### Computed change in volume per atom and distance to the site's neighbours for point defects in crystals that contain indium

Each row of the table is one of 7 point defects in crystals that contain indium. The columns give the change in volume per atom and distance to the site's neighbours. These are results of PBE+D3(BJ) calculations in SIESTA 5.4.2.

```
crystal     crystal structure                                              defect  change in volume (%)  mean distance to neighbours (Å)
GaInTe2                 P-6m2                                            12.5% Pb                   2.3                           2.9618
In5Sb2As3                 R3m                                              20% Pb                   4.4                           2.7941
Cs2InAgCl6              Fm-3m                          Hg-doped, cell of 40 atoms                   1.4                           2.7160
AlIn2Sb2As               P3m1                                              25% Cd                  −1.1                           2.6930
GaInAs2                   R3m  14.3% Sn, +0.8% biaxial strain in the (0001) plane                   0.5                           2.6627
In2AsP                     Cm                                            8.33% Sn                   1.3                           2.6455
AlIn4P5                   R3m                                            8.33% Zn                  −2.0                           2.3737
```

Crystals with a larger distance to the site's neighbours mostly have a larger change in volume per atom as well. An exception is AlIn2Sb2As with 25% Cd. Its distance to the site's neighbours of 2.6930 Å is larger than the 2.6455 Å of In2AsP with 8.33% Sn. Its change in volume per atom of −1.1 % is smaller than the 1.3 % of In2AsP with 8.33% Sn. In5Sb2As3 with 20% Pb has the largest change in volume per atom, with 4.4 %. AlIn4P5 with 8.33% Zn has the smallest, with −2.0 %.